## Oxygen vacancies in crystals that contain oxygen: gap between filled and empty levels and maximum atomic spin moment

Listed here are 10 oxygen vacancies in crystals that contain oxygen together with their gap between filled and empty levels and maximum atomic spin moment, each value having been calculated at the r2SCAN level in the unnamed code. The crystal structures used in these calculations had previously been relaxed with PBE.

```
crystal    crystal structure                                                                defect  gap between filled and empty levels (eV)  max. spin moment of an atom (μB)
MnZnO2                    P1                             O vacancy (site 3 of 4), cell of 31 atoms                                      1.29                              3.94
BiFeO3                   R3c                                           O vacancy, cell of 29 atoms                                      0.69                              3.76
MnAlO3                   P-1                             O vacancy (site 3 of 3), cell of 29 atoms                                      0.85                              3.65
CoCO3                   R-3c                                           O vacancy, cell of 39 atoms                                      1.37                              2.59
KBa3Ru2O9           P6_3/mmc                             O vacancy (6-fold site), cell of 29 atoms                                      0.00                              1.27
BiVO4                   Pbcn                             O vacancy (2-fold site), cell of 47 atoms                                      0.40                              0.71
V2ZnO6                    C2                             O vacancy (site 3 of 3), cell of 35 atoms                                      0.00                              0.66
TiO2                    Pnnm  O vacancy, +1.5% biaxial strain in the (100) plane, cell of 47 atoms                                      0.00                              0.25
ZrTi3O8                 C222                             O vacancy (site 1 of 3), cell of 35 atoms                                      0.00                              0.22
BaTiO3                  P4mm                             O vacancy (2-fold site), cell of 39 atoms                                      0.00                              0.16
```

As a rule, those crystals whose maximum atomic spin moment is larger also have a gap between filled and empty levels that is larger. An exception is the O vacancy in BiFeO3 compared with the O vacancy in CoCO3. Its maximum atomic spin moment is larger: 3.76 μB versus 2.59 μB. Its gap between filled and empty levels is smaller: 0.69 eV versus 1.37 eV.